### Crystals that contain yttrium compared by effective electron mass and minimum direct gap

Here are 8 crystals that contain yttrium with their effective electron mass and minimum direct gap. The values come from r2SCAN calculations run in VASP 6.6.1. Structural relaxation was done separately, with PBEsol, before any of these values were calculated.

| crystal | structure | electron mass (mₑ) | minimum direct gap (eV) |
|---|---|---|---|
| YSc2Al3N6 | C2/m | 0.383 | 2.27 |
| YAl2InN4 | P4/mmm | 0.185 | 1.53 |
| YAlO3 | cubic perovskite | 0.472 | 4.04 |
| Sr2YInSe5 | Cmc2_1 | 0.252 | 1.79 |
| LaYAl2O6 | R32 | 1.248 | 5.22 |
| YNbGe2O8 | I-4 | 2.224 | 3.41 |
| La2YAlO6 | Amm2 | 0.742 | 3.61 |
| YAlGa2N4 | P3m1 | 0.240 | 2.51 |

There is a general tendency for the effective electron mass to be larger where the minimum direct gap is larger, with some exceptions. A case that breaks the pattern is YAlO3. Its minimum direct gap is larger than that of YNbGe2O8 (4.04 eV vs. 3.41 eV), and still its effective electron mass is smaller, 0.472 mₑ against 2.224 mₑ for YNbGe2O8.

Averaged over the 4 crystals that contain oxygen, the minimum direct gap is 4.07 eV, compared with 2.02 eV for the others. The minimum direct gap ranges from 1.53 eV for YAl2InN4 up to 5.22 eV for LaYAl2O6. Keep in mind that calculations like these don't tell you whether all of these crystals can actually be made. Some of them exist only on paper.